Crystals of three elements: calculated minimum direct gaps

For 8 crystals of three elements, we calculated the minimum direct gaps with PBE, using FLEUR MaX-R8.1, and the results are collected in the table below. The crystal structures used here had been relaxed beforehand with a different method, PBEsol. The mean atomic mass in the table is not a calculated result, but follows directly from the chemical formula.

```
crystal            mean atomic mass (u)  minimum direct gap (eV)
Pb3Te2Se (P-3m1)                  159.3                    0.572
TlBiS2 (R-3m)                     119.4                    0.252
NaSbTe2 (P3m1)                    100.0                    0.448
Sr3PCl3 (Pm-3m)                    57.2                    1.577
Ca2AsCl (P3m1)                     47.6                    1.832
Zr3SiO8 (R-3m)                     35.8                    3.401
ZnAl2S4 (spinel)                   35.4                    2.507
LiAlO2 (P6_3/mmc)                  16.5                    4.008
```

Of all the entries, LiAlO2 reaches the largest minimum direct gap, 4.008 eV, whereas TlBiS2 shows the smallest, 0.252 eV. There is a broad tendency for the mean atomic mass to be lower in crystals whose minimum direct gap is larger. Compare Pb3Te2Se with TlBiS2. The minimum direct gap is larger for Pb3Te2Se (0.572 eV against 0.252 eV), but the mean atomic mass of Pb3Te2Se is higher (159.3 u against 119.4 u).